# Calculated electron affinity, band gap and ionisation energy of films that contain chlorine

So far, 7 films that contain chlorine have been calculated with HSE06 in Quantum ESPRESSO, and their electron affinity, band gap and ionisation energy are listed in the table. The crystal structures used here had been relaxed beforehand with r2SCAN.

| crystal | crystal structure | film | electron affinity (eV) | band gap (eV) | ionisation energy (eV) |
|---|---|---|---|---|---|
| BaClF(100) | P4/nmm | 4.4 Å | 1.368 | 6.74 | 8.1 |
| LiCl(110) | rock salt | 7.2 Å | 1.416 | 6.27 | 7.7 |
| CaCl2(001) | Pnnm | 8.2 Å | 1.689 | 6.38 | 8.1 |
| CsAgCl2(001) | Cmcm | 8.3 Å | 2.273 | 4.14 | 6.4 |
| Ca3Cl2F4(111) | – | 9 Å, Cl at the surface | 2.646 | 6.91 | 9.6 |
| YH2Cl(11-20) | P6/mmm | 15.2 Å | 3.191 | 1.93 | 5.1 |
| CdCl2(001) | Pnnm | 3.9 Å | 4.138 | 4.68 | 8.8 |

Where the band gap is larger, the ionisation energy is usually higher too. The trend does not hold for BaClF(100) and CdCl2(001). Although BaClF(100) has the larger band gap (6.74 eV against 4.68 eV), its ionisation energy is lower: 8.1 eV against 8.8 eV. For ionisation energy, the range runs from 5.1 eV for YH2Cl(11-20) up to 9.6 eV for Ca3Cl2F4(111).